# Calculated lattice parameter c and formation energy for crystals of space group I4/mcm

Using the unnamed code, the lattice parameter c and formation energy of the 7 crystals of space group I4/mcm collected in this table were computed with HSE06.

```
crystal	c (Å)	formation energy (eV/atom)
CaTiO3	7.7466	-3.267
SrPbO3	8.5612	-1.672
SrTiO3	7.7953	-3.284
SrSnO3	8.2052	-2.267
SrRuO3	7.9110	-1.852
SrTaO3	8.0570	-2.905
CaTiS3	9.7482	-1.649
```

With 9.7482 Å, CaTiS3 shows the largest lattice parameter c in the table, while the smallest lattice parameter c, 7.7466 Å, belongs to CaTiO3. There is a general tendency for the lattice parameter c to be larger where the formation energy is higher. Compared with SrTiO3, CaTiO3 has a higher formation energy (-3.267 eV/atom vs. -3.284 eV/atom) and still a smaller lattice parameter c (7.7466 Å vs. 7.7953 Å), contrary to the trend.